Crystals that contain lead: band gaps

Calculations with LDA in GPAW 26.7.0 provide the band gaps of the 14 crystals that contain lead shown in the table below. Prior to these calculations, all structures were relaxed with PBE. The mean atomic mass given in the table is not a result of the calculations but follows directly from the formula.

```
crystal             band gap (eV)  mean atomic mass (u)
SnPbTeS (Pmmn)              0.000                   121
Fe2Co4SiPb (R-3m)           0.000                    73
Ca4Cu2PbBi (R-3m)           0.000                    88
Mn6GePbC2 (P4/mmm)          0.000                    63
Li2InPb (I4/mmm)            0.000                    84
Pb5Se3S2 (C2/m)             0.380                   134
Pb4TeS3 (Cm)                0.478                   132
ZrAg2PbTe4 (Cmm2)           0.982                   128
Cs2BaPbI6 (P4/mmm)          1.871                   137
CaPb2Cl6 (I4/mmm)           2.112                    74
ZrHfPb2O6 (P4/mmm)          2.233                    78
SrTiSnPbO6 (F-43m)          2.820                    56
HfPb3F10 (Pmmm)             3.000                    71
PbF2 (fluorite)             4.099                    82
```

Although the mean atomic mass of Fe2Co4SiPb (73 u) is close to that of CaPb2Cl6 (74 u), their band gap differs markedly: 0.000 eV against 2.112 eV. Comparing the mean atomic mass with the band gap across the table reveals no consistent pattern. As a rule, LDA gives band gaps that are smaller than measured. Calculations such as these do not indicate whether all of the crystals can be made. Certain of them exist solely on paper.